## Crystals that contain tantalum compared by formation energy, volume per atom and density

This table covers 8 crystals that contain tantalum. Its columns give the formation energy, volume per atom and density, computed with PBEsol using VASP. The mean atomic mass is the exception among the columns. It follows from the formula alone.

| crystal | structure | formation energy (eV/atom) | volume per atom (Å³) | density (g/cm³) | mean atomic mass (u) |
|---|---|---|---|---|---|
| CaTa2Pb2 | P4/nmm | 0.622 | 24.46 | 11.1 | 163.28 |
| TaAlAg2 | Pccm | 0.070 | 16.68 | 10.5 | 105.92 |
| TaNbAl10 | P312 | −0.186 | 16.00 | 4.7 | 45.31 |
| Ta2Ni3Ru2Si8 | R3m | −0.356 | 14.61 | 7.3 | 64.32 |
| Y5ScTa2O14 | C2/m | −3.447 | 12.65 | 6.4 | 48.88 |
| Na3LiTa4O12 | R32 | −2.726 | 11.60 | 7.1 | 49.58 |
| Li2MgTa2O7 | I4/mmm | −2.610 | 11.53 | 6.1 | 42.67 |
| Ta2W2MoN5 | P3m1 | −0.752 | 10.29 | 14.5 | 89.56 |

Now compare the formation energy with the volume per atom. Crystals whose formation energy is higher mostly have a larger volume per atom too. This is a tendency, not a strict rule. Ta2W2MoN5 and Y5ScTa2O14 break the pattern. The formation energy of Ta2W2MoN5 is higher: −0.752 eV/atom against −3.447 eV/atom. But its volume per atom is smaller: 10.29 Å³ against 12.65 Å³.